The values below are calculated with MACE-MPA-0 in MACE and cover the density and volume per atom of 19 crystals that contain indium. The mean atomic mass comes straight from the formula. It is not an output of the calculations.

```
crystal                mean atomic mass (u)  density (g/cm³)  volume per atom (Å³)
In2Au3 (P-3m1)                       164.11             12.3                  22.1
YGaIn2Te6 (P-6m2)                    115.39              5.4                  35.7
La2InSi2Pb (Imm2)                    109.33              6.7                  27.3
AlGa2InSb4 (Cm)                       96.04              5.1                  31.3
AlIn2Sb2As (Cm)                       95.84              5.0                  31.7
In2CuSbSe2 (I-4m2)                    95.48              5.5                  28.9
GaIn2SbAs2 (P3m1)                     95.16              5.3                  30.0
GaIn3Te2S2 (F222)                     91.69              5.1                  29.6
In2AsBr3 (P4/mmm)                     90.71              5.0                  30.3
InCu2Ag (P4/mmm)                      87.45              9.2                  15.9
AlInSbAs (P-4m2)                      84.62              4.8                  29.4
InFeCo4NiSb (R3m)                     73.36              9.3                  13.1
Al6InSb5P2 (R3m)                      67.68              4.1                  27.7
BaSr3Ta2In2O12 (I4mm)                 59.19              6.8                  14.4
Al8In2As5P5 (Cm)                      48.75              3.5                  23.0
InPS4 (I-4)                           45.67              3.0                  25.5
AlGa4InN6 (P3m1)                      42.06              5.7                  12.2
Sc5InN6 (P2/m)                        35.30              5.0                  11.7
Al5InN6 (P31m)                        27.81              4.0                  11.4
```

The mean atomic mass and the volume per atom tend to rise together in this table. A crystal with a higher mean atomic mass will most often have a larger volume per atom. A few may break the pattern. Not every pair follows the trend. For In2Au3 the mean atomic mass is 164.11 u and the volume per atom is 22.1 Å³. For In2AsBr3 they are 90.71 u and 30.3 Å³. So In2Au3 has the higher mean atomic mass, but its volume per atom is smaller. In this set, YGaIn2Te6 has the largest volume per atom: 35.7 Å³. Al5InN6 lies at the other end, with 11.4 Å³. In this table, 3 crystals contain nitrogen. Their mean volume per atom is 11.8 Å³. The remaining crystals average 26.0 Å³.